## Calculated values of longitudinal speed of sound and lattice parameter a across crystals with the Heusler structure that contain ruthenium

The table below lists the longitudinal speed of sound and lattice parameter a of 11 crystals with the Heusler structure that contain ruthenium, calculated with PBE in CP2K.

```
crystal,longitudinal speed of sound (km/s),a (Å)
Al2CoRu,6.96,5.88
Al2RhRu,6.74,6.00
NbAlRu2,6.60,6.18
AlRu2Mo,6.16,6.11
TaAlRu2,6.07,6.17
NbRuMo2,6.01,6.32
TiNbRu2,5.83,6.28
FeRu2Sn,5.50,6.27
TiTaRu2,5.38,6.26
Hf2NiRu,4.29,6.43
LiIn2Ru,4.27,6.56
```

The lattice parameter a and the longitudinal speed of sound broadly move in opposite directions: crystals with a larger lattice parameter a mostly show a lower longitudinal speed of sound. NbRuMo2 and TiTaRu2 go against this tendency. NbRuMo2 has the larger lattice parameter a (6.32 Å against 6.26 Å), yet its longitudinal speed of sound is higher (6.01 km/s against 5.38 km/s). The largest lattice parameter a in the table belongs to LiIn2Ru, at 6.56 Å, and the smallest to Al2CoRu, at 5.88 Å. Averaged over the 5 crystals that contain aluminium, the lattice parameter a is 6.07 Å. The remaining crystals average 6.35 Å.